### Table of electron affinity and band gap for films that contain strontium

This entry collects the electron affinity and band gap of 10 films that contain strontium. The values are results of PBEsol calculations performed with the unnamed code.

```
crystal           crystal structure                     film  electron affinity (eV)  band gap (eV)
SrF2(110)                  fluorite                   10.2 Å                   0.873            5.6
SrCaO4(100)                    I422                    9.7 Å                   1.344            2.4
RbSrCO3F(11-20)                   –    8 Å, O at the surface                   1.690            3.6
Sr2SnO4(110)                   Cmce                    5.2 Å                   2.266            2.2
SrCl2(100)                     Pnnm                   16.5 Å                   2.515            5.0
Sr10Br2N5F3(001)                  –  13 Å, Br at the surface                   2.716            1.1
BaSrBiCl(110)                P4/mmm                    9.9 Å                   2.835            0.3
Sr2MgSb2(100)                Cmc2_1                    4.7 Å                   3.132            0.6
SrCaCd4Sb4(010)                C2/m                    7.0 Å                   3.725            0.4
SrCoGe2O6(001)                 C2/c                   10.5 Å                   3.785            0.3
```

The 3 crystals that contain fluorine have a mean band gap of 3.4 eV, while the remaining crystals have a mean of 1.6 eV. As a rule, the band gap and the electron affinity move in opposite directions in this table, although individual crystals may depart from this. The tendency does not hold for SrCl2(100) and SrCaO4(100). With a band gap of 5.0 eV, SrCl2(100) lies above SrCaO4(100) at 2.4 eV, yet the electron affinity of SrCl2(100) is larger, with 2.515 eV against 1.344 eV.